**Results for crystals with the cubic perovskite structure that contain fluorine: formation energy and band gap**

The table gives formation energy and band gap for 10 crystals with the cubic perovskite structure that contain fluorine, calculated with PBEsol in ABINIT 10.8.3. The column of mean atomic mass needs no calculation, only the formula. As a rule, PBEsol underestimates band gaps relative to measurement.

| crystal | formation energy (eV/atom) | band gap (eV) | mean atomic mass (u) |
|---|---|---|---|
| CsPbF3 | -2.5248 | 2.62 | 79.4 |
| CsSrF3 | -3.4241 | 6.29 | 55.5 |
| CsCaF3 | -3.5325 | 7.10 | 46.0 |
| RbSnF3 | -2.4120 | 1.48 | 52.2 |
| LiMgF3 | -3.0891 | 5.87 | 17.6 |
| MgAgF3 | -2.4335 | 1.89 | 37.8 |
| KMgF3 | -3.2921 | 7.08 | 24.1 |
| MgAuF3 | -2.0621 | 0.00 | 55.7 |
| TlSnF3 | -1.9438 | 0.32 | 76.0 |
| NaMgF3 | -3.1864 | 5.97 | 20.9 |

CsCaF3 has the largest band gap in the table, at 7.10 eV, and MgAuF3 the smallest, at 0.00 eV. A higher formation energy tends to go with a smaller band gap, though not in every case.

Not every pair follows the tendency. KMgF3 has a higher formation energy than CsSrF3 (-3.2921 eV/atom and -3.4241 eV/atom), but its band gap is larger (7.08 eV and 6.29 eV). LiMgF3 5.87 eV, NaMgF3 5.97 eV, KMgF3 7.08 eV: with one element going down the group, the band gap increases each time.